Calculated with LDA in SIESTA, the density of states near the Fermi level, degree of spin polarisation near the Fermi level and maximum atomic spin moment of 12 crystals that contain antimony are set out below. The structures used had previously been relaxed with PBEsol.

```
crystal,structure,DOS within 0.2 eV of the Fermi level (states/eV per atom),degree of spin polarisation (%),max. spin moment of an atom (μB)
FeCo6Sb,P4/mmm,1.682,20.29,2.2
Co2Sb,P4/nmm,1.497,49.61,0.7
FeNiSbBr,P3m1,1.319,63.94,2.2
CaMn2Sb2,P-3m1,1.147,38.98,3.0
Cr3NiSb4,P-3m1,0.757,8.97,2.6
FeNi6Sb,P4/mmm,0.747,45.60,2.8
Mn3PtRu2Sb3,P3m1,0.666,15.65,3.6
Mn3Co2PtSb3,P3m1,0.434,89.20,3.5
Mn3Au2PtSb3,P3m1,0.345,5.51,4.3
Mn2NiAuSb2,R3m,0.318,13.77,4.0
Mn2NiPdSb2,R3m,0.254,89.47,3.9
Mn3Ni2PtSb3,P3m1,0.247,95.37,3.8
```

The highest density of states near the Fermi level in the table belongs to FeCo6Sb, at 1.682 states/eV per atom, and the lowest to Mn3Ni2PtSb3, at 0.247 states/eV per atom. Crystals with a larger maximum atomic spin moment tend to have a lower density of states near the Fermi level. Mn3Au2PtSb3 is an exception: its maximum atomic spin moment is larger than that of Mn3Ni2PtSb3 (4.3 μB against 3.8 μB), yet its density of states near the Fermi level is higher (0.345 states/eV per atom against 0.247 states/eV per atom). For the 7 crystals that contain manganese, the density of states near the Fermi level averages 0.487 states/eV per atom. The remaining entries average 1.200 states/eV per atom.